## Band gap, volume per atom, density and formation energy of crystals of space group R3m

This table brings together 7 crystals of space group R3m and reports their band gap, volume per atom, density and formation energy, which we compute with r2SCAN+D3(BJ) in the unnamed plane-wave code.

```
crystal	band gap (eV)	volume per atom (Å³)	density (g/cm³)	formation energy (eV/atom)
K4CdAsP	1.1	36.241	2.5	-0.508
Rb4CdAsP	0.9	40.783	3.3	-0.484
Cs4CdAsP	1.0	45.908	3.9	-0.508
AlGa3InSb5	0.2	29.745	5.4	-0.195
ScGaTeSe2	0.0	24.408	5.4	-1.009
MoTeS	0.6	21.082	6.7	-0.626
GaBiTeSe2	0.0	26.823	7.0	-0.357
```

Crystals with a higher density tend to have a smaller band gap. One exception involves MoTeS and ScGaTeSe2. Although MoTeS has the higher density, with 6.7 g/cm³ against 5.4 g/cm³, its band gap of 0.6 eV is larger than that of ScGaTeSe2, 0.0 eV.